### Crystals that contain indium: band gaps

For 10 crystals that contain indium, the band gaps were computed at the PBE level with Quantum ESPRESSO 7.5. The results are collected in the table. Structural relaxation was carried out in advance with PBEsol. Mean atomic masses are obtained from the formulas alone and were not calculated.

| crystal | structure | band gap (eV) | mean atomic mass (u) |
|---|---|---|---|
| InBi | zinc blende | 0.0 | 161.90 |
| InNiAg | P3m1 | 0.0 | 93.79 |
| AlIn4Sb3As2 | R3m | 0.0 | 100.14 |
| ScTaInC | P6_3mc | 0.0 | 88.18 |
| InNi2Ag | Heusler | 0.0 | 85.02 |
| Sc3InN4 | P4/mmm | 0.3 | 38.21 |
| Al3Ga4InP8 | Pm | 1.5 | 45.15 |
| ScInC3N6 | R3c | 2.8 | 25.44 |
| In2Si2O7 | C2/m | 3.0 | 36.16 |
| Al3InO6 | R3 | 3.8 | 29.18 |

The mean atomic mass is mostly lower where the band gap is larger. An exception is formed by Al3Ga4InP8 and Sc3InN4: the band gap of Al3Ga4InP8 (1.5 eV) is larger than that of Sc3InN4 (0.3 eV), yet its mean atomic mass (45.15 u) is higher than that of Sc3InN4 (38.21 u).